For 10 crystals that contain tin, the Young's modulus, transverse speed of sound, mean nearest-neighbour distance and maximum zone-centre phonon frequency without LO shift were calculated at the MACE-MPA-0 level using MACE 0.3.16. The results are collected in the following table.

| crystal | structure | Young's modulus (GPa) | transverse speed of sound (km/s) | mean nearest-neighbour distance (Å) | max. phonon at Γ, no LO shift (cm⁻¹) |
|---|---|---|---|---|---|
| Si7GeSnC7 | P3m1 | 219 | 4.629 | 1.95 | 827.61 |
| Si6GeSnC6 | R3m | 209 | 4.454 | 1.95 | 812.62 |
| ZnSnO3 | R32 | 135 | 2.767 | 2.05 | 630.12 |
| CuSnO3 | C2/m | 91 | 2.452 | 1.96 | 627.83 |
| Ge4SnSe5 | R-3m | 75 | 2.264 | 2.85 | 183.62 |
| GeSn2S3 | P-3m1 | 64 | 2.237 | 2.84 | 236.55 |
| CoCuSn8 | C222 | 47 | 1.515 | 2.71 | 176.23 |
| CoAgSn8 | C222 | 42 | 1.414 | 2.72 | 178.69 |
| SnPTe3 | P2_1/c | 23 | 1.275 | 2.58 | 370.99 |
| EuSnN2 | P3m1 | 19 | 0.966 | 2.16 | 521.00 |

Of all entries, Si7GeSnC7 has the highest transverse speed of sound (4.629 km/s) and EuSnN2 the lowest (0.966 km/s). Sorting the crystals by transverse speed of sound gives exactly the same order as sorting them by Young's modulus. For the 4 entries that contain germanium, the transverse speed of sound averages 3.396 km/s. For all other entries it averages 1.732 km/s.